## Results for films that contain arsenic: electron affinity, ionisation energy and minimum direct gap

Calculations with PBE, carried out in SIESTA, provide the electron affinity, ionisation energy and minimum direct gap of the 8 films that contain arsenic listed below. Prior to these calculations, all structures were relaxed with PBEsol.

| crystal | crystal structure | film | electron affinity (eV) | ionisation energy (eV) | minimum direct gap (eV) |
|---|---|---|---|---|---|
| RbCd4As3(11-20) | R-3m | 4.5 Å | 2.60 | 3.871 | 1.3 |
| LiBeAs(100) | P4/nmm | 3.7 Å | 2.16 | 3.966 | 1.8 |
| AlIn4As3P2(100) | C2 | 18.7 Å | 3.30 | 4.301 | 1.0 |
| Ga3Sb2As(11-20) | P3m1 | 8.5 Å | 3.75 | 4.543 | 1.1 |
| In3AsPN(11-20) | P3m1 | 8.0 Å | 4.24 | 4.917 | 0.7 |
| In2AsP(11-20) | R3m | 6.3 Å | 4.45 | 4.967 | 0.8 |
| GaInAs2(11-20) | P3m1 | 8.3 Å | 3.62 | 5.024 | 1.4 |
| Ga3InAs4(010) | Cm | 6.1 Å | 4.28 | 5.200 | 0.9 |

The minimum direct gap tends to decrease as the electron affinity increases. Crystals whose electron affinity is larger mostly show a smaller minimum direct gap. The tendency is not followed by Ga3Sb2As(11-20) and AlIn4As3P2(100). Here Ga3Sb2As(11-20) has the larger electron affinity, 3.75 eV compared with 3.30 eV, while its minimum direct gap of 1.1 eV is larger than the value of 1.0 eV for AlIn4As3P2(100). The 3 crystals that contain phosphorus have a mean minimum direct gap of 0.8 eV, compared with 1.3 eV for the remaining crystals.